**Calculated band gap and effective electron mass for crystals of space group I4/mmm**

For 10 crystals of space group I4/mmm, we calculated the band gap and effective electron mass with PBE, using CP2K. The results are given below. Mean atomic masses are obtained from the formula and are not results of the calculations.

| crystal | mean atomic mass (u) | band gap (eV) | electron mass (mₑ) |
|---|---|---|---|
| Zr2Pb3S7 | 85.7 | 0.41 | 0.289 |
| Li2PdH4 | 17.8 | 1.28 | 0.350 |
| BaO2 | 56.4 | 2.29 | 0.557 |
| NaLi2F3 | 15.6 | 7.31 | 0.704 |
| Li2MgSb2O7 | 32.8 | 0.67 | 0.311 |
| Y2Sc2InN5 | 45.3 | 0.31 | 0.207 |
| MgSc2O4 | 25.5 | 2.47 | 0.869 |
| Na2Li3F5 | 16.2 | 6.75 | 0.753 |
| Ba4ZrHfSn2O12 | 62.4 | 1.93 | 0.295 |
| KLiO | 20.7 | 1.57 | 0.496 |

The effective electron mass mostly increases together with the band gap. NaLi2F3 departs from this trend. Its band gap is larger than that of MgSc2O4 (7.31 eV against 2.47 eV), yet its effective electron mass is smaller (0.704 mₑ against 0.869 mₑ). MgSc2O4 has the largest effective electron mass in the table, and Y2Sc2InN5 has the smallest effective electron mass.